**Calculated electron affinity and energy above the bulk for sheets that contain hafnium**

For this exercise we calculated the electron affinity and energy above the bulk of 8 sheets that contain hafnium with PBE+D3(BJ), using VASP, and collected the results in the table.

\begin{tabular}{lrrr}
\hline
crystal & form & electron affinity (eV) & energy above the bulk (J/m²) \\
\hline
HfPt2Se6 & 2 layers & 4.637 & 0.43 \\
Hf2SnS6 & 2 layers & 5.496 & 0.37 \\
Zr2HfS6 & single layer & 5.255 & 0.40 \\
HfSnS4 & 2 layers & 6.203 & 0.36 \\
HfS2 & 5 layers & 5.231 & 0.43 \\
ZrHf2Se3S3 & 3 layers & 5.177 & 0.44 \\
HfPt2S6 & 2 layers & 4.831 & 0.45 \\
Hf3Te2SeS3 & single layer & 4.726 & 0.41 \\
\hline
\end{tabular}

Compare the energy above the bulk with the electron affinity: where the first is higher, the second is usually smaller. ZrHf2Se3S3 and Hf3Te2SeS3 go against this. The energy above the bulk is higher for ZrHf2Se3S3 (0.44 J/m²) than for Hf3Te2SeS3 (0.41 J/m²), whereas the electron affinity of ZrHf2Se3S3, 5.177 eV, is larger than that of Hf3Te2SeS3, 4.726 eV. One more exception: the energy above the bulk is higher for HfPt2S6 (0.45 J/m²) than for HfPt2Se6 (0.43 J/m²), but the electron affinity of HfPt2S6, 4.831 eV, is larger than the 4.637 eV found for HfPt2Se6. The energy above the bulk is highest for HfPt2S6, at 0.45 J/m², and lowest for HfSnS4, at 0.36 J/m².